## Crystals that contain phosphorus: estimated Vickers hardness, density and Poisson's ratio

We calculated estimated Vickers hardness, density and Poisson's ratio for 14 crystals that contain phosphorus with PET-OMAD-S, using UPET. The table gives the results. Mean atomic masses are taken from the formulas, not from the calculations.

```
crystal	structure	estimated Vickers hardness (GPa)	density (g/cm³)	mean atomic mass (u)	Poisson's ratio
In6Sb2AsP3	P3m1	3	5.3	92	0.3114
GaIn5As2P4	P1	4	5.0	76	0.2946
AlGaIn4As2P4	Cm	5	4.7	69	0.2911
Al3Ga3Sb2As3P	Cm	5	4.5	66	0.2615
AlIn3P4	P-4m2	5	4.3	62	0.2960
GaInP2	P-4m2	5	4.5	62	0.2900
Ga6AsP5	Cm	7	4.4	54	0.2561
GaP	zinc blende	7	4.2	50	0.2587
Al2B4Sb2As3P	Cm	9	4.7	50	0.2472
Al5Ga3As4P4	Cm	5	3.6	48	0.2824
Ga2PN	P3m1	8	4.9	46	0.2805
Al2AsP	I-42d	6	3.1	40	0.2811
GaBP2	P3m1	10	3.8	36	0.2496
AlP	zinc blende	6	2.4	29	0.2791
```

Where the Poisson's ratio is higher, the estimated Vickers hardness is mostly lower. An exception: the Poisson's ratio of Al2AsP is higher than that of Al3Ga3Sb2As3P (0.2811 against 0.2615), whereas its estimated Vickers hardness is higher (6 GPa against 5 GPa). Averaged over the 5 crystals that contain indium, the Poisson's ratio is 0.2966. For the rest it is 0.2662. In6Sb2AsP3 has the highest Poisson's ratio in the table, 0.3114. The lowest Poisson's ratio, 0.2472, belongs to Al2B4Sb2As3P. For Al5Ga3As4P4 and Ga2PN, the Poisson's ratio is nearly equal (0.2824, 0.2805), whereas the estimated Vickers hardness is clearly not (5 GPa, 8 GPa).